Calculated quantities: work function and density of states near the Fermi level. Set: 15 films that contain strontium. Method: r2SCAN. Program: GPAW.

| crystal | crystal structure | film | work function (eV) | DOS within 0.2 eV of the Fermi level (states/eV per atom) |
|---|---|---|---|---|
| SrCa3(111) | Cu3Au type | 6.4 Å | 2.880 | 1.47 |
| SrCd(110) | CsCl type | 16.9 Å | 2.890 | 0.83 |
| SrZrPI(11-20) | R3m | 6.0 Å | 2.361 | 0.62 |
| SrPd2BiP(110) | I4mm | 4.4 Å | 3.725 | 0.51 |
| SrPd2Ge2(100) | I4/mmm | 6.5 Å | 3.623 | 0.50 |
| SrAuSi3(100) | I4mm | 6.6 Å | 3.977 | 0.45 |
| SrPd2As2(100) | I4/mmm | 6.5 Å | 3.851 | 0.44 |
| SrAlSi(11-20) | P-6m2 | 8.5 Å | 3.743 | 0.43 |
| SrCu2As2(100) | I4/mmm | 6.2 Å | 3.843 | 0.37 |
| SrCaN(110) | P2/m | 12.6 Å | 2.198 | 0.34 |
| SrAl4(100) | I4/mmm | 11.0 Å | 3.684 | 0.33 |
| SrSi2(110) | I4_1/amd | 14.0 Å | 3.314 | 0.32 |
| SrAlGe(11-20) | P-6m2 | 12.9 Å | 3.745 | 0.32 |
| SrHfB2C2(11-20) | P-3m1 | 8.9 Å | 2.435 | 0.30 |
| SrSnP(110) | P4/nmm | 9.2 Å | 3.497 | 0.22 |

Of all entries, SrCa3(111) has the highest density of states near the Fermi level, 1.47 states/eV per atom, and SrSnP(110) the lowest, 0.22 states/eV per atom. Density of states near the Fermi level and work function do not follow each other in any evident way here.